Calculated volume per atom and maximum zone-centre phonon frequency without LO shift of crystals of space group I4/mcm

For 15 crystals of space group I4/mcm, the table gives the volume per atom and maximum zone-centre phonon frequency without LO shift as we calculate them with PBEsol, using VASP.

```
crystal  volume per atom (Å³)  max. phonon at Γ, no LO shift (cm⁻¹)
Mn2B                      8.5                                 635.9
CaTiO3                   11.1                                 827.0
SrTiO3                   11.8                                 818.7
SrSnO3                   13.3                                 739.9
SrHfO3                   13.4                                 827.4
SrPbO3                   14.8                                 623.1
Al5Ru                    16.4                                 450.2
Al5Pd                    16.7                                 423.7
KAuF4                    17.2                                 587.5
Zr2Ni                    17.7                                 224.6
Hf2Ge                    18.7                                 260.0
KHBr2                    27.1                                 998.5
KInSe2                   27.8                                 228.5
GaInTe2                  28.5                                 219.3
TlAgI2                   31.9                                 137.4
```

The maximum zone-centre phonon frequency without LO shift is highest for KHBr2, at 998.5 cm⁻¹, and lowest for TlAgI2, at 137.4 cm⁻¹. In most cases, a higher maximum zone-centre phonon frequency without LO shift goes with a smaller volume per atom. KHBr2 and SrPbO3 go against this tendency: KHBr2 has the higher maximum zone-centre phonon frequency without LO shift (998.5 cm⁻¹ against 623.1 cm⁻¹), yet its volume per atom is larger, 27.1 Å³ against 14.8 Å³. We find nearly the same maximum zone-centre phonon frequency without LO shift for Zr2Ni and KInSe2, 224.6 cm⁻¹ and 228.5 cm⁻¹, while their values of volume per atom, 17.7 Å³ and 27.8 Å³, differ clearly. For the remaining crystals the mean maximum zone-centre phonon frequency without LO shift is 416.6 cm⁻¹, while for the 5 that contain oxygen it is 767.2 cm⁻¹.